# Table of surface energy and work function for films with (11-20) faces

This table gives the surface energy and work function of 10 films with (11-20) faces. The values come from r2SCAN calculations run in VASP 6.6.1.

```
crystal,crystal structure,film,surface energy (J/m²),work function (eV)
In2TeSe(11-20),R-3m,8.5 Å,0.262,4.4
InAuSb2(11-20),P3m1,4.3 Å,0.369,5.0
Mg2PtSn(11-20),P6_3/mmc,11.5 Å,0.882,4.2
SrPdP(11-20),P6_3/mmc,4.1 Å,1.053,3.1
Ag2O(11-20),CdI2 type,7.7 Å,1.065,5.1
Ag3Pd(11-20),P-6m2,4.2 Å,1.232,4.3
Y2C(11-20),R-3m,8.9 Å,1.441,2.8
LiMoC2(11-20),R-3m,4.6 Å,1.666,4.8
Al3Ni2(11-20),P-3m1,4.0 Å,1.875,4.6
Hf3N2(11-20),R-3m,9.6 Å,2.689,3.2
```

These data show no clear dependence of the surface energy on the work function. The largest value of the surface energy is 2.689 J/m², for Hf3N2(11-20). The smallest is 0.262 J/m², for In2TeSe(11-20).